The table below lists the density, volume per atom and formation energy of 17 crystals of space group R32. I calculated all values with PBEsol in VASP.

```
crystal        density (g/cm³)  volume per atom (Å³)  formation energy (eV/atom)
Pb5Sb                   10.910                 29.37                       0.016
In5Sn                    7.406                 25.89                       0.007
AlInS3                   4.062                 19.46                      -0.813
Ag5Sb                   10.224                 17.90                       0.021
Au10SbAs                16.971                 17.66                       0.053
VAlS3                    3.437                 16.82                      -0.982
CsLiBi2O6                7.441                 14.59                      -1.059
LiAgBi2O6                8.048                 12.97                      -0.945
SrSc2NbO6                4.838                 12.58                      -2.983
ScIn3O6                  6.447                 12.50                      -2.139
KTa2AgO6                 8.094                 12.41                      -2.393
Ca6Ti2ZnCoO12            4.187                 11.76                      -2.758
LaYGa2O6                 6.783                 11.34                      -2.789
NaLiNb2O6                4.611                 11.23                      -2.610
HfNb5N6                  9.527                 10.56                      -1.455
TiNb5N6                  8.058                 10.24                      -1.451
YAl2GaO6                 5.286                  9.69                      -2.883
```

The largest volume per atom in the table belongs to Pb5Sb (29.37 Å³), the smallest to YAl2GaO6 (9.69 Å³). As a rule, where the formation energy is higher, the volume per atom is larger too. Compare TiNb5N6 with SrSc2NbO6: with formation energy values of -1.451 eV/atom and -2.983 eV/atom, the formation energy of TiNb5N6 is higher. Its volume per atom, however, is smaller, at 10.24 Å³ against 12.58 Å³.